## Films with (100) faces: density of states near the Fermi level and work function

For 8 films with (100) faces, the density of states near the Fermi level and work function were computed at the vdW-DF level in SIESTA 5.4.2 and are listed here. The crystal structures had been relaxed with PBEsol before these calculations.

```
crystal          crystal structure    film  DOS within 0.2 eV of the Fermi level (states/eV per atom)  work function (eV)
CoNi6(100)                    C2/m   5.0 Å                                                      1.472                 4.3
Co2Pd(100)                    Immm   3.9 Å                                                      1.200                 4.2
TiTaSi2Ge2(100)                 C2   8.5 Å                                                      0.611                 4.2
CaPd2As2(100)               I4/mmm   4.3 Å                                                      0.457                 4.0
TiNbO4(100)                   Cmmm   6.6 Å                                                      0.447                 4.8
TaVO4(100)                    Cmmm  13.1 Å                                                      0.408                 4.3
HfNiSi2(100)                Pmn2_1   7.7 Å                                                      0.374                 4.0
CuAg2Sn(100)                Pmn2_1   9.2 Å                                                      0.232                 4.4
```

The density of states near the Fermi level did not follow the work function in any clear way here.